### Results for crystals of four elements: maximum atomic spin moment and formation energy

Runs with r2SCAN in VASP give the maximum atomic spin moment and formation energy of 6 crystals of four elements shown below. Calculations like these leave open whether each crystal can actually be made. Some are purely hypothetical.

| crystal | structure | max. spin moment of an atom (μB) | formation energy (eV/atom) |
|---|---|---|---|
| Lu2TiNbO7 | Cm | 0.47 | -3.4254 |
| V2WMoO10 | P-4 | 0.98 | -2.3788 |
| NaLaRu2O6 | Imm2 | 1.43 | -1.9801 |
| Mg2ZnCoF8 | P-1 | 2.77 | -3.1552 |
| AlFe2Co4Si | P4/nmm | 3.00 | -0.4479 |
| CrNiPdPt | P2/m | 3.46 | -0.0453 |

Across the table, maximum atomic spin moments and formation energies mostly rise together. Exceptions exist, among them Mg2ZnCoF8 and V2WMoO10. The maximum atomic spin moment of Mg2ZnCoF8 is larger (2.77 μB versus 0.98 μB), while its formation energy is lower (-3.1552 eV/atom versus -2.3788 eV/atom). Splitting the table gives a mean formation energy of -2.5948 eV/atom for the 3 crystals that contain oxygen and -1.2161 eV/atom for the rest.